**Table of volume per atom and Young's modulus, crystals that contain phosphorus**

Calculation setup: PET-OMAD-S, code UPET. The table gives volume per atom and Young's modulus for 15 crystals that contain phosphorus. Unlike the other columns, mean atomic mass follows from the formula and was not calculated.

| crystal | structure | volume per atom (Å³) | Young's modulus (GPa) | mean atomic mass (u) |
|---|---|---|---|---|
| B4PN3 | Cm | 7.3 | 544.2 | 14.53 |
| Ir2P | antifluorite | 14.1 | 246.4 | 138.47 |
| AlGa3B2P6 | Cm | 16.9 | 145.9 | 36.97 |
| TaNbSbPS2 | Cm | 18.6 | 131.4 | 81.78 |
| Ga3AsPN | Imm2 | 17.6 | 122.6 | 54.85 |
| Ga5AsP4 | I-4m2 | 20.6 | 109.6 | 54.74 |
| InBAsP | Pmm2 | 18.6 | 104.4 | 57.88 |
| LaScP | I4/mmm | 22.5 | 102.6 | 71.61 |
| AlIn5B2P8 | Pm | 20.8 | 97.9 | 54.41 |
| Al2AsP | P3m1 | 21.6 | 96.9 | 39.96 |
| Ga4SbAsP2 | Pm | 22.6 | 93.9 | 67.19 |
| Ga6Sb5P | Cm | 26.9 | 71.2 | 88.18 |
| Ca2As5P | Cm | 21.8 | 70.8 | 60.72 |
| Ga5Sb4P | R3m | 26.7 | 70.3 | 86.66 |
| CuGeP2 | I-42d | 18.3 | 56.0 | 49.53 |

Young's modulus ranges from 56.0 GPa for CuGeP2 to 544.2 GPa for B4PN3. Volume per atom and Young's modulus run against each other here: a larger volume per atom mostly comes with a lower Young's modulus.

LaScP and CuGeP2 do not fit the tendency. The volume per atom of LaScP is larger (22.5 Å³ against 18.3 Å³), while its Young's modulus is higher (102.6 GPa against 56.0 GPa). For the 4 entries that contain boron, the average Young's modulus comes to 223.1 GPa, and for the remainder to 106.5 GPa.